For 8 nickel-doped crystals, the change in volume per atom, substitution energy and distance to the site's neighbours were calculated with MACE-MPA-0 in MACE 0.3.16, and the results are collected in the following table.

| crystal | crystal structure | defect | change in volume (%) | substitution energy (eV) | mean distance to neighbours (Å) |
|---|---|---|---|---|---|
| Ta | bcc | Ni-doped, cell of 32 atoms | −1.51 | −0.13 | 2.820 |
| LiZnFe2As2 | P4mm | Ni-doped, cell of 24 atoms | −1.46 | 0.93 | 2.667 |
| SnP | rock salt | Ni-doped, cell of 32 atoms | −1.46 | 0.06 | 2.643 |
| Pt2Si3 | P6_3/mmc | Ni-doped, cell of 40 atoms | −1.09 | 0.39 | 2.431 |
| KFeTe2 | C2/c | Ni-doped, +3% biaxial strain in the (010) plane, cell of 32 atoms | −0.76 | −0.07 | 2.490 |
| Ti2Cu | I4/mmm | Ni-doped, cell of 27 atoms | −0.52 | −0.59 | 2.770 |
| Ga5InN6 | R3 | Ni-doped, cell of 24 atoms | 0.46 | 3.37 | 2.012 |
| Ge3N4 | P6_3/m | Ni-doped, cell of 42 atoms | 0.72 | 3.62 | 1.891 |

In general, a larger distance to the site's neighbours is accompanied by a smaller change in volume per atom, although the relation is not strict. An exception is provided by Ni-doped Ti2Cu and Ni-doped SnP. The distance to the site's neighbours is larger for Ni-doped Ti2Cu, at 2.770 Å compared with 2.643 Å, yet the change in volume per atom of Ni-doped Ti2Cu is larger, at −0.52 % compared with −1.46 %. The change in volume per atom ranges from −1.51 % for Ni-doped Ta to 0.72 % for Ni-doped Ge3N4.